### Comparison of crystals that contain tin by density, mean nearest-neighbour distance and formation energy

The table lists density, mean nearest-neighbour distance and formation energy for 10 crystals that contain tin, calculated with MACE-MPA-0 in MACE. The calculations do not produce the mean atomic mass. The formula determines it.

| crystal | structure | density (g/cm³) | mean nearest-neighbour distance (Å) | formation energy (eV/atom) | mean atomic mass (u) |
|---|---|---|---|---|---|
| Sr2CeSnO6 | P4/mmm | 5.6 | 2.27 | -2.7708 | 53 |
| ZrTiSiSnO8 | P-1 | 5.2 | 1.89 | -2.7034 | 34 |
| Ca12Si3SnO4 | Im-3m | 2.8 | 2.59 | -1.5718 | 37 |
| Zn4GeSn3O12 | Cm | 4.3 | 1.91 | -1.5428 | 44 |
| Zn3SnO4 | P3m1 | 5.7 | 2.04 | -1.4122 | 47 |
| MgZnSn2O4 | P4/mmm | 5.8 | 2.34 | -1.2574 | 49 |
| CuAu3Sn4 | P-3m1 | 10.3 | 2.77 | -0.1513 | 141 |
| CoCuSn2 | P-3m1 | 8.3 | 2.57 | -0.0254 | 90 |
| Cu2AuSn | Amm2 | 11.1 | 2.72 | 0.0053 | 111 |
| Ge3SnPb2 | I-4m2 | 6.7 | 2.71 | 0.1799 | 125 |

The mean nearest-neighbour distance is largest for CuAu3Sn4, at 2.77 Å, and smallest for ZrTiSiSnO8, at 1.89 Å. Sorting by mean nearest-neighbour distance roughly sorts by mean atomic mass too: the larger the mean nearest-neighbour distance, the higher the mean atomic mass, on the whole.

Not every pair follows the rule. The mean nearest-neighbour distance of Ca12Si3SnO4 is larger than that of Sr2CeSnO6, 2.59 Å against 2.27 Å, yet its mean atomic mass, 37 u, is lower than that of Sr2CeSnO6, 53 u. The crystals Ca12Si3SnO4 and CoCuSn2 have nearly the same mean nearest-neighbour distance, 2.59 Å and 2.57 Å, but clearly different mean atomic masses, 37 u and 90 u.